Calculated density and volume per atom of crystals of space group P4mm

Using SIESTA and PBE, we obtained the density and volume per atom of 16 crystals of space group P4mm, listed in the table that follows. The mean atomic mass listed alongside is simply derived from each formula.

| crystal | density (g/cm³) | volume per atom (Å³) | mean atomic mass (u) |
|---|---|---|---|
| CsY2AsC | 3.801 | 34.740 | 79.5 |
| Zn4SnTe4Se | 5.593 | 28.786 | 97.0 |
| Ba2IClF2 | 4.824 | 27.253 | 79.2 |
| Ta3SbO10 | 5.122 | 19.095 | 58.9 |
| YPd3Ge | 8.510 | 18.764 | 96.2 |
| MnCu3Sb2 | 7.740 | 17.488 | 81.5 |
| ZrTaCu2 | 10.243 | 16.181 | 99.8 |
| TiTaAlRu | 9.163 | 16.168 | 89.2 |
| YTaCu2Si4 | 6.612 | 15.988 | 63.7 |
| PtRhMo2 | 13.268 | 15.329 | 122.5 |
| NiAgIr2 | 15.835 | 14.445 | 137.8 |
| SrHf2PbO6 | 8.626 | 14.396 | 74.8 |
| KNbO3 | 4.487 | 13.323 | 36.0 |
| Al3Ni3CuPt | 8.572 | 12.486 | 64.5 |
| CoNiSiGe | 7.373 | 12.294 | 54.6 |
| SrTiO3 | 4.983 | 12.229 | 36.7 |

Broadly, where the mean atomic mass is higher, the density is higher too. The trend does not hold for CsY2AsC and CoNiSiGe. Although the mean atomic mass of CsY2AsC is higher (79.5 u versus 54.6 u), its density (3.801 g/cm³) is lower than that of CoNiSiGe (7.373 g/cm³). Although the atoms of CsY2AsC are heavier, it is the less dense of the two because they take up more room, at 34.740 Å³ per atom against 12.294 Å³ for CoNiSiGe. The tendency also fails for Zn4SnTe4Se compared with SrHf2PbO6. The mean atomic mass of Zn4SnTe4Se is higher (97.0 u against 74.8 u), and yet its density is lower than that of SrHf2PbO6 (5.593 g/cm³ against 8.626 g/cm³). Comparing Zn4SnTe4Se with SrHf2PbO6, the first has heavier atoms but still the lower density. This follows from the room its atoms occupy, 28.786 Å³ per atom rather than 14.396 Å³. Of the crystals listed, 3 contain nickel. Their density averages 10.593 g/cm³, against 7.152 g/cm³ for the remaining ones.